The table below lists the density, mean nearest-neighbour distance, density of states near the Fermi level and formation energy of 8 crystals of three elements, all calculated with MS2 in VASP.

| crystal | density (g/cm³) | mean nearest-neighbour distance (Å) | DOS within 0.2 eV of the Fermi level (states/eV per atom) | formation energy (eV/atom) |
|---|---|---|---|---|
| Pt2SiGe (P4mm) | 13.6 | 2.475 | 0.2 | -0.45 |
| Ti4C3N (Pm-3m) | 5.0 | 2.150 | 0.2 | -1.19 |
| TaWO4 (I-4m2) | 10.6 | 1.992 | 0.2 | -2.25 |
| ThGa2Ru2 (I4/mmm) | 10.7 | 2.591 | 0.4 | -0.52 |
| NbCrN2 (P-6m2) | 7.5 | 2.104 | 0.5 | -0.72 |
| Cr2AlC (P6_3/mmc) | 5.5 | 2.121 | 0.6 | -0.02 |
| Pt3Ru3W2 (P-6m2) | 18.3 | 2.693 | 0.6 | -0.20 |
| AlW2C (P6_3/mmc) | 13.1 | 2.289 | 0.7 | 0.07 |

There is a general tendency here: where the mean nearest-neighbour distance is larger, the density is usually higher as well. Comparing Ti4C3N and TaWO4 shows an exception. The mean nearest-neighbour distance is larger for Ti4C3N (2.150 Å) than for TaWO4 (1.992 Å). The density, however, is lower for Ti4C3N (5.0 g/cm³) than for TaWO4 (10.6 g/cm³). Pt3Ru3W2 has the largest mean nearest-neighbour distance in the table, at 2.693 Å, while TaWO4 has the smallest mean nearest-neighbour distance, at 1.992 Å.